## Crystals that contain silicon, calculated minimum direct gaps

Below are minimum direct gaps of 11 crystals that contain silicon. We calculated them with GPAW at the HSE06@PBE level. The geometries come from an earlier relaxation with PBEsol. Mean atomic masses were not calculated. They were taken from the formulas.

| crystal | minimum direct gap (eV) | mean atomic mass (u) |
|---|---|---|
| Si5Sn3 (P-4m2) | 0.7 | 62.07 |
| Si3Ge6Sn (Cm) | 1.0 | 63.87 |
| HfSi5Ge6 (C2) | 1.1 | 62.89 |
| Si7Ge (I-42m) | 1.2 | 33.65 |
| Sr2SiCN4 (C2/m) | 2.9 | 33.92 |
| SiSn3O8 (R-3) | 3.0 | 42.68 |
| SnSiO4 (Cmmm) | 4.0 | 35.13 |
| ZrSi3O8 (Fmm2) | 6.6 | 25.29 |
| Y2Si2O7 (P2_1/c) | 6.9 | 31.45 |
| Li2SiO3 (Cmc2_1) | 7.4 | 14.99 |
| SiO2 (Pna2_1) | 7.5 | 20.03 |

Of all entries, SiO2 has the largest minimum direct gap, 7.5 eV. Si5Sn3 has the smallest one, 0.7 eV. Crystals with a higher mean atomic mass mostly have a smaller minimum direct gap. Compare SiSn3O8 (mean atomic mass 42.68 u, minimum direct gap 3.0 eV) with Si7Ge (mean atomic mass 33.65 u, minimum direct gap 1.2 eV). Here the crystal with the higher mean atomic mass has the larger minimum direct gap. The 6 crystals that contain oxygen have a mean minimum direct gap of 5.9 eV. The others average 1.4 eV.